C-axis product of resistivity and mean free path, density of states near the Fermi level, formation energy and basal-plane Drude plasma energy of crystals of space group I-4m2

The table below lists the c-axis product of resistivity and mean free path, density of states near the Fermi level, formation energy and basal-plane Drude plasma energy of 14 crystals of space group I-4m2, as calculated with r2SCAN in the unnamed code.

```
crystal,c-axis product of resistivity and mean free path (×10⁻¹⁶ Ω m²),DOS within 0.2 eV of the Fermi level (states/eV per atom),formation energy (eV/atom),basal-plane Drude plasma energy (eV)
Cu2AgPt,9.39,0.32,-0.01,6.794
AlCuAg2,10.01,0.30,-0.02,8.847
TiAl2Ag,7.20,0.72,-0.16,4.388
BaMgSi3,23.51,0.29,-0.17,4.414
BaMgAl3,33.01,0.34,-0.23,4.269
VMoC,35.02,0.70,-0.26,4.381
NbVC,16.71,0.82,-0.40,3.604
NbAl2Ru,7.39,0.48,-0.41,2.944
SrZnCuGe2,23.50,0.22,-0.43,5.013
BaMgGa3,26.14,0.34,-0.45,4.420
TiMoC,15.50,0.52,-0.47,3.054
AlCuPt2,6.66,0.34,-0.58,5.026
Ti2Mo2CN,11.85,0.80,-0.66,3.487
ZrPtRuSi2,9.58,0.35,-0.93,4.328
```

Among the crystals in the table, NbVC has the highest density of states near the Fermi level, at 0.82 states/eV per atom, while SrZnCuGe2 has the lowest, at 0.22 states/eV per atom. As a rule, those crystals whose density of states near the Fermi level is higher have a basal-plane Drude plasma energy that is lower. An exception is TiAl2Ag compared with BaMgAl3. Its density of states near the Fermi level is higher: 0.72 states/eV per atom versus 0.34 states/eV per atom. Its basal-plane Drude plasma energy is higher: 4.388 eV versus 4.269 eV. The same irregularity appears in the comparison of NbVC with NbAl2Ru, where NbVC combines the higher density of states near the Fermi level (0.82 states/eV per atom, against 0.48 states/eV per atom) with a basal-plane Drude plasma energy that is higher (3.604 eV, against 2.944 eV). Those 4 crystals in the table that contain carbon average 0.71 states/eV per atom in density of states near the Fermi level, while the others average 0.37 states/eV per atom.

Such calculations leave open whether every crystal listed can be made. Some exist only on paper.